**The transverse speed of sound, formation energy and maximum zone-centre phonon frequency without LO shift of crystals of space group P4/mmm**

Using PBEsol as implemented in VASP, the transverse speed of sound, formation energy and maximum zone-centre phonon frequency without LO shift were computed for 9 crystals of space group P4/mmm. The table summarizes these values.

| crystal | transverse speed of sound (km/s) | formation energy (eV/atom) | max. phonon at Γ, no LO shift (cm⁻¹) |
|---|---|---|---|
| Sc5InN6 | 5.4 | -1.697 | 621 |
| Cd2SeS | 2.3 | -0.485 | 202 |
| Ti3Ru2Mo | 3.2 | -0.527 | 348 |
| BaSrO2 | 2.9 | -2.638 | 290 |
| HfMoC2 | 4.2 | -0.462 | 693 |
| NiSi | 2.0 | -0.390 | 271 |
| Nb5WMo4 | 2.9 | -0.116 | 262 |
| Ba2TiPbO6 | 3.4 | -2.478 | 712 |
| InAuPd2 | 2.1 | -0.453 | 187 |

In general, the maximum zone-centre phonon frequency without LO shift is higher where the transverse speed of sound is higher, with some exceptions. A case that does not fit is that of Sc5InN6 and Ba2TiPbO6. The transverse speed of sound is 5.4 km/s for Sc5InN6 and 3.4 km/s for Ba2TiPbO6, and the maximum zone-centre phonon frequency without LO shift is 621 cm⁻¹ and 712 cm⁻¹, so the crystal with the higher transverse speed of sound here has the lower maximum zone-centre phonon frequency without LO shift.

The same kind of departure appears when Cd2SeS is compared with NiSi. At 2.3 km/s, the transverse speed of sound of Cd2SeS is higher than that of NiSi, which is 2.0 km/s, but the maximum zone-centre phonon frequency without LO shift of Cd2SeS, at 202 cm⁻¹, is lower than the value of 271 cm⁻¹ for NiSi. The highest transverse speed of sound in the table belongs to Sc5InN6 (5.4 km/s), while NiSi has the lowest (2.0 km/s).